**Effective electron mass, minimum direct gap and mean nearest-neighbour distance of crystals of space group F-43m from calculation**

I ran r2SCAN calculations in VASP for 11 crystals of space group F-43m, and the table gives the effective electron mass, minimum direct gap and mean nearest-neighbour distance that came out of them. The mean atomic mass is not a result of the calculations. It follows from the formula.

```
crystal      electron mass (mₑ)  mean atomic mass (u)  minimum direct gap (eV)  mean nearest-neighbour distance (Å)
MgIn4CdS8                 0.173                  60.9                      2.2                               2.5406
MgGa2N2F2                 0.214                  32.8                      0.6                               1.9872
ZnGa4CdO8                 0.244                  41.8                      2.6                               2.0047
MgAl2N2F2                 0.328                  20.6                      1.6                               1.9595
Si7SnC8                   0.349                  25.7                      1.7                               1.9003
BaSrZrPbO6                0.377                  61.9                      3.0                               2.2622
CsRbAgBiCl6               0.382                  74.8                      3.2                               2.9089
BaSrZrHfO6                0.506                  59.1                      4.0                               2.2438
TiMnIrGe                  0.556                  91.9                      0.8                               2.5873
CsLiMoS4                  3.133                  52.0                      2.0                               2.5049
BeMoO4                    3.824                  28.2                      4.6                               1.6403
```

The mean nearest-neighbour distance ranges from 1.6403 Å for BeMoO4 to 2.9089 Å for CsRbAgBiCl6. On the whole, the mean nearest-neighbour distance is larger where the mean atomic mass is higher, though not in every case. Compare BeMoO4 with MgAl2N2F2. Although BeMoO4 has the higher mean atomic mass, 28.2 u against 20.6 u, its mean nearest-neighbour distance of 1.6403 Å is smaller than that of MgAl2N2F2, 1.9595 Å.